Given: the mean nearest-neighbour distance, density and minimum optical phonon frequency of 16 crystals that contain tantalum, as calculated with MACE-MPA-0 in MACE 0.3.16. Unlike the other columns, the mean atomic mass comes from the formula, not from the calculations.

| crystal | mean nearest-neighbour distance (Å) | mean atomic mass (u) | density (g/cm³) | min. optical phonon at Γ (cm⁻¹) |
|---|---|---|---|---|
| TaNbC (P3m1) | 2.193 | 95 | 11.38 | 133 |
| Ba3LaTaAl3O12 (Amm2) | 2.112 | 50 | 6.64 | 74 |
| TaW3Si8 (Cmmm) | 2.622 | 80 | 9.66 | 112 |
| TaWC (C2/m) | 2.143 | 126 | 15.89 | 93 |
| TaAlW (P-6m2) | 2.655 | 131 | 13.38 | -122 |
| TiTaN (P4/nmm) | 2.131 | 81 | 10.55 | 65 |
| TaAlO4 (I-4m2) | 1.952 | 45 | 6.38 | 159 |
| TaAlWC (R3m) | 2.308 | 101 | 11.77 | 105 |
| TaNbSe8 (P422) | 2.587 | 91 | 6.52 | 82 |
| TiTaAl3Co3 (Pmm2) | 2.562 | 61 | 7.43 | 41 |
| ZrTa2Si6 (C222) | 2.590 | 69 | 7.64 | 116 |
| TaNbSe5 (C2/m) | 2.497 | 96 | 5.61 | -35 |
| Ti3Ta2CuPt4 (P4mm) | 2.777 | 135 | 14.32 | 40 |
| TaInGe2O6 (P4/mmm) | 2.138 | 54 | 6.47 | -292 |
| Ta3Ni (Cu3Au type) | 2.821 | 150 | 15.74 | 64 |
| TaInSn2O6 (P4/mmm) | 2.163 | 63 | 7.39 | -220 |

Sorting by mean nearest-neighbour distance does not sort the crystals by minimum optical phonon frequency in any clear way. A near-equal mean nearest-neighbour distance (2.143 Å against 2.163 Å) does not give TaWC and TaInSn2O6 a similar minimum optical phonon frequency. It is 93 cm⁻¹ for TaWC and -220 cm⁻¹ for TaInSn2O6. At 159 cm⁻¹, the minimum optical phonon frequency of TaAlO4 is the highest. At -292 cm⁻¹, that of TaInGe2O6 is the lowest. Read each negative value in the table as an imaginary frequency. If one appears, the structure is not stable as given.